Calculated minimum direct gaps for crystals that contain titanium

Calculations with HSE03 in VASP 6.6.1 were carried out for 6 crystals that contain titanium, and the resulting minimum direct gaps are collected in the table. The crystal structures had been relaxed beforehand with PBEsol, a different method from the one used here. No calculation is needed for the mean atomic mass, which is fixed by the formula of each crystal.

```
crystal     structure  mean atomic mass (u)  minimum direct gap (eV)
TiSi2SnO8       P-4m2                    29                      5.2
SrTiO3            R3m                    37                      3.5
TiSnO4          I-4m2                    38                      4.0
Ba2ZrTiO6      P4/mmm                    51                      3.2
NaHfTiBiO6      F-43m                    55                      2.4
ZrTiPb2O6        Amm2                    65                      3.1
```

The largest minimum direct gap in the table is found for TiSi2SnO8 (5.2 eV), and the smallest minimum direct gap for NaHfTiBiO6 (2.4 eV). Where a crystal has a larger minimum direct gap than another, its mean atomic mass is in most cases lower. A counterexample is given by TiSnO4 and SrTiO3. Although TiSnO4 has the larger minimum direct gap (4.0 eV against 3.5 eV), a higher mean atomic mass is obtained for it (38 u against 37 u).